Here you find 13 crystals that contain cadmium with their minimum optical phonon frequency and Poisson's ratio, each calculated with SevenNet-l3i5 in SevenNet.

| crystal | min. optical phonon at Γ (cm⁻¹) | Poisson's ratio |
|---|---|---|
| MgZn2CdO4 (Pm) | 72.7 | 0.371 |
| Mg3Mn2Cd3O8 (Pmm2) | 72.0 | 0.320 |
| YCd4PO4 (P4/mmm) | 51.8 | 0.356 |
| ZnCdO2 (P3m1) | 38.2 | 0.391 |
| Cd3SnS4 (Cmmm) | 33.0 | 0.350 |
| Zn2Cd2Se3S (Pm) | 32.7 | 0.354 |
| Cd4SiGeO8 (P3m1) | 27.4 | 0.392 |
| Mg3CdCu2Te6 (Pm) | 24.7 | 0.340 |
| GaInCd2O5 (P6_3/mmc) | 20.5 | 0.395 |
| Cd5HgSe3S3 (P3m1) | 19.8 | 0.367 |
| Cd3CS (Pmmm) | -57.7 | 0.407 |
| Ba3CdP2O (P4/mmm) | -113.0 | 0.313 |
| Al4CdSnO8 (C2/m) | -192.7 | 0.350 |

The minimum optical phonon frequency ranges from -192.7 cm⁻¹ for Al4CdSnO8 up to 72.7 cm⁻¹ for MgZn2CdO4. This set of crystals shows no clear link between minimum optical phonon frequency and Poisson's ratio. If you average the minimum optical phonon frequency over the 3 crystals that contain magnesium, you get 56.5 cm⁻¹. For the remaining crystals you get -14.0 cm⁻¹. A minus sign in front of a frequency marks it as imaginary. Imaginary frequencies show that this form of the structure is not stable.